Calculated density of states near the Fermi level and change in volume per atom for point defects in crystals that contain hydrogen

For 12 point defects in crystals that contain hydrogen, the density of states near the Fermi level and change in volume per atom given below were obtained from PBEsol calculations performed in VASP.

```
crystal,crystal structure,defect,DOS within 0.4 eV of the Fermi level (states/eV per atom),change in volume (%)
HfH2,I4/mmm,"Sn-doped, cell of 48 atoms",0.239,2.62
MgNiH2,P4/mmm,"Cd-doped, +1% biaxial strain in the (001) plane, cell of 32 atoms",0.177,1.96
NaZnH3,cubic perovskite,"Cd-doped, cell of 40 atoms",0.110,0.80
Li4RhH4,I4/m,"Ir-doped, cell of 36 atoms",0.137,0.40
ScTiH4,R-3m,"Nb-doped, cell of 24 atoms",0.336,0.98
V2H,I4_1/amd,25% N,0.580,2.85
GdH2,fluorite,12.5% Lu,0.373,-1.96
ZrH,P4_2/mmc,12.5% Hf,0.546,-0.64
TiH,rock salt,"Hf-doped, cell of 32 atoms",0.852,1.63
ZrTiH2,Pmmm,"W-doped, cell of 32 atoms",0.584,-0.85
TiNbH4,R-3m,"Mn-doped, cell of 24 atoms",0.345,-2.85
SrCuH3,cubic perovskite,"Pt-doped, cell of 40 atoms",0.074,2.25
```

Within the present data, the change in volume per atom gives no clear indication of the density of states near the Fermi level.